What follows is a table of 12 crystals that contain iron. The Fermi velocity, density of states near the Fermi level and net spin moment per atom given for each were calculated in FLEUR MaX-R8.1 with PBE.

```
crystal    structure  mean Fermi velocity (×10⁵ m/s)  DOS within 0.2 eV of the Fermi level (states/eV per atom)  net moment per atom (μB)
ZnFe2Co       P4/mmm                            3.48                                                        0.6                     1.657
FePd3         I4/mmm                            3.06                                                        0.7                     1.012
ZnFeNiAg        Pmm2                            3.00                                                        0.8                     0.799
InFe2Co       P4/mmm                            2.33                                                        0.8                     1.564
FePt         WC type                            3.79                                                        0.8                     1.579
FeCoPt          I4mm                            3.38                                                        0.9                     1.634
FeO         P4_2/mmc                            1.74                                                        0.9                     1.059
FeNiPt          P3m1                            3.95                                                        0.9                     1.264
Fe2CoNi         Pmmm                            2.91                                                        1.0                     1.854
FeGe        P6_3/mmc                            2.77                                                        1.0                     0.988
FePt3     Cu3Au type                            3.23                                                        1.1                     1.080
MnFeNiPt        P4mm                            2.31                                                        1.2                     1.939
```

One looks in vain here for a clear link between the density of states near the Fermi level and the net spin moment per atom. Of all the crystals in the table, MnFeNiPt has the largest net spin moment per atom, 1.939 μB, and ZnFeNiAg the smallest, 0.799 μB.